# Computed band gaps across crystals of three elements

This table gives the band gaps of 8 crystals of three elements as calculated with LDA in SIESTA. The structures used here had been relaxed beforehand with a different method, PBEsol. Unlike the other columns, the mean atomic mass needs no calculation. It is fixed by the chemical formula.

```json
[
  {"crystal": "Ga2InP3 (I-4m2)", "band gap (eV)": 1.20, "mean atomic mass (u)": 57.9},
  {"crystal": "Al2GaSb3 (Cc)", "band gap (eV)": 0.91, "mean atomic mass (u)": 81.5},
  {"crystal": "Al2InAs3 (P3m1)", "band gap (eV)": 0.85, "mean atomic mass (u)": 65.6},
  {"crystal": "Zr2Pb3S7 (I4/mmm)", "band gap (eV)": 0.15, "mean atomic mass (u)": 85.7},
  {"crystal": "Nb6GePb (P-6m2)", "band gap (eV)": 0.00, "mean atomic mass (u)": 104.7},
  {"crystal": "Ti2AlN (R-3m)", "band gap (eV)": 0.00, "mean atomic mass (u)": 34.2},
  {"crystal": "CaCrSe4 (I4_1/amd)", "band gap (eV)": 0.00, "mean atomic mass (u)": 68.0},
  {"crystal": "Hf3TiN4 (Pm-3m)", "band gap (eV)": 0.00, "mean atomic mass (u)": 79.9}
]
```

The mean atomic mass and the band gap show no clear relation in this table.